The table lists the distance to the site's neighbours, change in volume per atom and substitution energy of 6 tin-doped crystals that contain antimony, calculated with HSE06 in the unnamed plane-wave code.

```
crystal	crystal structure	defect	mean distance to neighbours (Å)	change in volume (%)	substitution energy (eV)
Ga4CdSb4Se	R3m	Sn-doped, cell of 30 atoms	2.64	0.11	1.1
ZnGeSb2	I-42d	Sn-doped, cell of 32 atoms	2.64	0.00	0.8
Sr2ZnSb2	Ibam	Sn-doped, cell of 30 atoms	2.71	0.14	1.7
Ti2SbP	P6_3/mmc	Sn-doped, cell of 32 atoms	2.83	0.11	0.9
Ti2CuSb3	P-4m2	Sn-doped, cell of 24 atoms	2.90	0.34	0.7
In7Sb2As5	C2/m	Sn-doped, cell of 28 atoms	3.04	0.17	0.2
```

The highest substitution energy belongs to Sn-doped Sr2ZnSb2 and the lowest substitution energy to Sn-doped In7Sb2As5. Where the substitution energy is higher, the distance to the site's neighbours is mostly smaller. Sn-doped Sr2ZnSb2 and Sn-doped ZnGeSb2 run against this: Sn-doped Sr2ZnSb2 has the higher substitution energy (1.7 eV against 0.8 eV), yet its distance to the site's neighbours is larger, 2.71 Å against 2.64 Å. The pure elements serve as the reservoir for exchanged atoms, and all defects are neutral.